Below are 10 crystals of space group P-3m1 with their transverse speed of sound, formation energy and elastic constant C33, all calculated with MACE-MPA-0 using MACE.

| crystal | transverse speed of sound (km/s) | formation energy (eV/atom) | C33 (GPa) |
|---|---|---|---|
| In3Ag2 | 0.842 | -0.002 | 55 |
| Nb3CO2 | 2.707 | -1.359 | 296 |
| Ta2VC3 | 4.103 | -0.547 | 545 |
| ScIn2Cu3O6 | 2.485 | -1.689 | 293 |
| TiNb2MoN4 | 4.615 | -0.962 | 701 |
| Y2PTe2O | 2.321 | -1.091 | 124 |
| Zr3HfRu2N6 | 3.311 | -0.792 | 482 |
| MnFe2 | 3.191 | 0.053 | 308 |
| Ni5Pd | 2.788 | 0.073 | 318 |
| FeMoP2 | 3.834 | -0.530 | 411 |

As a tendency, the transverse speed of sound is higher where the elastic constant C33 is higher. An exception: Zr3HfRu2N6 has a higher elastic constant C33 than FeMoP2 (482 GPa against 411 GPa), and still its transverse speed of sound of 3.311 km/s is lower than that of FeMoP2, 3.834 km/s. Of these, TiNb2MoN4 has the highest transverse speed of sound (4.615 km/s) and In3Ag2 the lowest transverse speed of sound (0.842 km/s).

Calculations of this kind do not establish that all these crystals can be made, and some are known only on paper.